The table lists the mean nearest-neighbour distance and surface energy of 15 films that contain tantalum. All values were calculated with EAM in LAMMPS 22 Jul 2025.

| crystal | crystal structure | film | mean nearest-neighbour distance (Å) | surface energy (J/m²) |
|---|---|---|---|---|
| TaW(100) | Cmmm | 9.6 Å | 2.76 | 2.65 |
| TiTa4Mo5(110) | P4/mmm | 4.5 Å | 2.72 | 2.04 |
| Ta2W(100) | Fmmm | 9.7 Å | 2.75 | 2.52 |
| TaW2Mo(010) | Cmm2 | 11.3 Å | 2.73 | 2.33 |
| Ta5CoMo4(110) | P4/mmm | 6.8 Å | 2.70 | 2.15 |
| Ta2CoMo(110) | Heusler | 6.6 Å | 2.66 | 2.04 |
| TaWMo(010) | Fmm2 | 11.3 Å | 2.74 | 2.25 |
| Ta2Ni(101) | I4/mcm | 7.7 Å | 2.54 | 2.28 |
| TaCo2(10-10) | P6_3/mmc | 12.4 Å | 2.47 | 2.35 |
| TaMo4(110) | I4/m | 9.9 Å | 2.72 | 2.44 |
| TaCu(10-10) | R-3m | 4.0 Å | 2.59 | 2.11 |
| TaMo(100) | Cmmm | 6.4 Å | 2.74 | 2.49 |
| TaPt3(100) | Pmmn | 6.8 Å | 2.71 | 1.85 |
| Zr2Ta3(0001) | R-3m | 14.6 Å | 2.85 | 1.87 |
| TaAl(11-20) | R-3m | 8.8 Å | 2.75 | 1.61 |

The surface energy gives no useful guide to the mean nearest-neighbour distance for these crystals. Among the 4 crystals that contain tungsten, the mean surface energy is 2.44 J/m². Among the others it is 2.11 J/m².